The band gap and lattice parameter a of 18 crystals of space group P3m1 that contain sulfur were calculated with PBE in the unnamed code, and the results are collected in the following table. The mean atomic mass in the table is not a result of the calculations but follows directly from the formula.

```
crystal,band gap (eV),mean atomic mass (u),a (Å)
CdHgTeS,0.000,118,4.46
Sn3Te2S,0.000,107,4.40
Cd4Pb2TeS5,0.900,96,4.26
Cd4As2S,0.000,90,4.54
ZnPbS2,0.927,84,3.95
LaGd3S6,1.164,80,4.49
Cd3SeS2,0.604,80,4.25
Mg2Cd4Se5S,0.960,77,4.31
Ca2CdHgS4,0.883,65,4.35
MgZn2Cd3Se2S4,1.269,65,4.12
Mn3TeS2,0.000,59,4.10
Zn3SeS2,1.346,57,3.92
Zn3CdS4,1.505,55,3.92
Zn4SeS3,1.481,55,3.90
GaCuS2,0.000,49,3.80
Mg2Zn2SeS3,1.781,44,3.99
FeCuSO,0.000,42,3.42
Zn4Be4SeS7,1.980,38,3.67
```

The mean atomic mass and the lattice parameter a tend to rise together: where the mean atomic mass is higher, the lattice parameter a is usually larger too. One exception is ZnPbS2 compared with Ca2CdHgS4. Its mean atomic mass of 84 u exceeds the 65 u of Ca2CdHgS4, while its lattice parameter a of 3.95 Å is smaller than the 4.35 Å of Ca2CdHgS4. It is usual for band gaps calculated with PBE to fall below the measured values.